I ran r2SCAN+D3(BJ) calculations in GPAW on 17 sheets that contain sulfur to get their energy above the bulk and minimum direct gap. The table gives the results.

| crystal | form | energy above the bulk (J/m²) | minimum direct gap (eV) |
|---|---|---|---|
| BiSbS3 | 2 layers | 0.26 | 1.29 |
| In3Se2S | 2 layers | 0.27 | 1.60 |
| TiZnAs2S8 | 2 layers | 0.30 | 0.61 |
| Hf3Te2Se3S | single layer | 0.31 | 0.48 |
| TiSn2Se3S3 | 2 layers | 0.32 | 0.74 |
| ZrHfS4 | single layer | 0.33 | 1.55 |
| Hf4Se3S5 | 2 layers | 0.34 | 1.21 |
| ZrHfSe2S2 | 2 layers | 0.35 | 1.00 |
| ZrHfSe3S | 2 layers | 0.35 | 0.88 |
| InSbTe2S | single layer | 0.35 | 0.95 |
| W4Se7S | single layer | 0.44 | 1.71 |
| In2SeS | 3 layers | 0.45 | 2.06 |
| W2TeSe2S | single layer | 0.45 | 1.58 |
| WMo3Se7S | 2 layers | 0.46 | 1.49 |
| WMo3S8 | 2 layers | 0.46 | 1.75 |
| WS2 | 3 layers | 0.47 | 1.85 |
| Hg4TeSO8 | 2 layers | 0.85 | 2.22 |

On the whole, the minimum direct gap is larger where the energy above the bulk is higher. Compare ZrHfSe3S with In3Se2S: the first has the higher energy above the bulk (0.35 J/m² against 0.27 J/m²) and still the smaller minimum direct gap (0.88 eV against 1.60 eV). Mean energy above the bulk: 0.49 J/m² over the 4 crystals that contain tellurium, 0.37 J/m² over the rest.